Using VASP 6.6.1 with AM05, we calculated the density, formation energy and volume per atom of 7 crystals of three elements. The table summarises these values.

| crystal | structure | density (g/cm³) | formation energy (eV/atom) | volume per atom (Å³) |
|---|---|---|---|---|
| Sc3Ge2Cl | P-3m1 | 4.25 | -0.933 | 20.54 |
| Ti3Co4Cu | R-3m | 7.71 | -0.353 | 11.93 |
| SrGa3Pt | I4mm | 8.11 | -0.658 | 20.14 |
| ThGeTe | I4/mmm | 9.13 | -1.013 | 26.22 |
| Hf3TiGe4 | Cmmm | 9.69 | -0.584 | 18.73 |
| Zn4GaRe | F-43m | 10.41 | 0.298 | 13.76 |
| TaAlRu2 | P4/mmm | 11.89 | -0.636 | 14.31 |

Among these crystals, Zn4GaRe has the highest formation energy, at 0.298 eV/atom, and ThGeTe the lowest formation energy, at -1.013 eV/atom. Crystals with a larger volume per atom mostly have a lower formation energy, although this is a tendency rather than a strict rule. An exception appears with Hf3TiGe4 and TaAlRu2. The formation energy of Hf3TiGe4 is higher (-0.584 eV/atom, against -0.636 eV/atom for TaAlRu2), even though Hf3TiGe4 has the larger volume per atom (18.73 Å³, against 14.31 Å³). The 3 crystals that contain germanium have a mean formation energy of -0.843 eV/atom, while the others have a mean of -0.337 eV/atom.